# Calculated mean nearest-neighbour distance and formation energy of crystals that contain boron

We calculated the mean nearest-neighbour distance and formation energy for 12 crystals that contain boron and collected the results in the table below. The method was PBE, and the program was Quantum ESPRESSO 7.5. The mean atomic mass in the table was not a result of the calculations. It followed directly from the chemical formula.

| crystal | mean nearest-neighbour distance (Å) | mean atomic mass (u) | formation energy (eV/atom) |
|---|---|---|---|
| BAsO4 (I-4) | 1.5231 | 25 | -1.62 |
| LaSc3B4O12 (R32) | 1.5427 | 25 | -3.05 |
| Ba3CaMg2B3O9F3 (R3) | 1.7744 | 35 | -2.98 |
| MoB2 (R-3m) | 1.9364 | 39 | -0.45 |
| ZrAlAg2BO6 (R3m) | 1.7971 | 40 | -1.92 |
| ZnNiB (Pmn2_1) | 2.0826 | 45 | 0.04 |
| Zr3VB4 (Pm) | 2.1303 | 46 | -0.66 |
| Nb3VB4 (Pm) | 2.1058 | 47 | -0.77 |
| Hg4B3SbO10 (Cm) | 1.6131 | 62 | -1.24 |
| NbRuB (P-62m) | 2.3632 | 68 | -0.53 |
| LaIr3B2 (P6/mmm) | 2.3914 | 123 | -0.62 |
| Au6Si2B (P-62m) | 2.5039 | 139 | 0.26 |

- As a rule, a higher mean atomic mass went along with a larger mean nearest-neighbour distance in this table. The rule was a tendency, and it had exceptions.
- Not all crystals followed this. Compared with MoB2, Hg4B3SbO10 had a higher mean atomic mass, 62 u against 39 u, and still a smaller mean nearest-neighbour distance, 1.6131 Å against 1.9364 Å.
- The largest mean nearest-neighbour distance in the table belonged to Au6Si2B, with 2.5039 Å, and the smallest to BAsO4, with 1.5231 Å.